**Notes on crystals of space group I-4: elastic constant C44, shear modulus, Debye temperature and density**

Below you find the elastic constant C44, shear modulus, Debye temperature and density for 11 crystals of space group I-4. The numbers are calculated values. We used PET-OMat-S in UPET.

```
crystal,C44 (GPa),shear modulus (GPa),elastic Debye temperature (K),density (g/cm³)
GaCu2BiSe4,5.99,10,147,5.9
In2HgS4,22.47,16,197,4.9
ZnAgAuGeTe4,22.37,16,169,6.3
Li4VO4,29.59,21,451,2.1
BaCaWMoO8,20.60,24,286,5.2
ZnCu2GeSe4,38.02,28,269,5.3
ZnCu2SiSe4,40.65,29,285,5.1
Be4HgTe5,38.68,30,256,5.8
BAsO4,56.25,43,508,3.4
Si9Ge,70.99,59,571,2.6
Si9C,83.50,68,664,2.5
```

Compare the Debye temperature with the density. On the whole, a higher Debye temperature comes with a lower density. Take BaCaWMoO8 and In2HgS4. The Debye temperature of BaCaWMoO8 is higher, 286 K against 197 K. But its density is higher, 5.2 g/cm³ against 4.9 g/cm³. The same happens with Si9Ge and Li4VO4. Si9Ge has a higher Debye temperature than Li4VO4 (571 K vs. 451 K). But the density of Si9Ge is higher: 2.6 g/cm³ vs. 2.1 g/cm³. The Debye temperature spans a range from 147 K for GaCu2BiSe4 to 664 K for Si9C.